We consider 10 crystals that contain bismuth. For each of them, volume per atom, elastic constant C11, longitudinal speed of sound and minimum optical phonon frequency were calculated with PET-OMAD-S, using UPET 0.3.1.

```
crystal                volume per atom (Å³)  C11 (GPa)  longitudinal speed of sound (km/s)  min. optical phonon at Γ (cm⁻¹)
BiVO4 (I4_1/a)                        12.57      199.6                                5.23                               73
GaIr2Bi (P-6m2)                       18.72      166.8                                3.73                               84
Bi2SO2 (P-3m1)                        18.14      145.5                                4.21                               68
MgPdBi (half-Heusler)                 22.02      105.5                                3.55                              132
Ca4Bi2O (I4/mmm)                      25.71       91.2                                3.98                               60
Al2GaBiAs2 (P3m1)                     25.61       89.2                                4.13                               40
SrAl2Bi2 (P6_3/mmc)                   31.47       70.0                                3.42                               33
Ga4CdBi4S (R3m)                       30.27       68.5                                3.05                               19
LiBiTe2 (R-3m)                        28.39       59.9                                2.79                               60
Na3BiSe4 (I-43m)                      25.35       34.5                                2.58                               50
```

A tendency appears when we sort by the minimum optical phonon frequency. As the minimum optical phonon frequency becomes higher, the volume per atom mostly becomes smaller. An example against the trend is MgPdBi compared with BiVO4. With 132 cm⁻¹ against 73 cm⁻¹, MgPdBi has the higher minimum optical phonon frequency. Its volume per atom, however, is larger: 22.02 Å³ against 12.57 Å³. Likewise, LiBiTe2 does not follow the tendency when set beside Al2GaBiAs2. Its minimum optical phonon frequency of 60 cm⁻¹ is higher than the 40 cm⁻¹ of Al2GaBiAs2. Its volume per atom of 28.39 Å³ is nevertheless larger than the 25.61 Å³ of Al2GaBiAs2. Of all the crystals, MgPdBi has the highest minimum optical phonon frequency, with 132 cm⁻¹. At the other end stands Ga4CdBi4S, with 19 cm⁻¹.